Calculations with PBEsol in Quantum ESPRESSO 7.5 gave the maximum gap near the Fermi level and maximum atomic spin moment listed here for 7 point defects in crystals that contain indium.

```
crystal    crystal structure                                      defect  max. gap near the Fermi level (eV)  max. spin moment of an atom (μB)
ScAl2InO6                 R3                  Zn-doped, cell of 40 atoms                                 3.2                             0.110
YScIn2N4                 R3m                  Ba-doped, cell of 32 atoms                                 0.8                             0.114
Ga3InO6                   R3                                    8.33% Zn                                 1.9                             0.118
Al2GaInO6                 Cm                  Cd-doped, cell of 30 atoms                                 2.3                             0.144
GaInO3              P6_3/mmc                In vacancy, cell of 29 atoms                                 1.6                             0.312
AlGa2InO6                 R3  Ga vacancy (site 2 of 2), cell of 39 atoms                                 2.6                             0.339
AlInO3              P6_3/mmc                Al vacancy, cell of 29 atoms                                 2.3                             0.454
```

The Al vacancy in AlInO3 had the largest maximum atomic spin moment, 0.454 μB, and Zn-doped ScAl2InO6 the smallest, 0.110 μB. We saw no clear link between the maximum atomic spin moment and the maximum gap near the Fermi level of these crystals.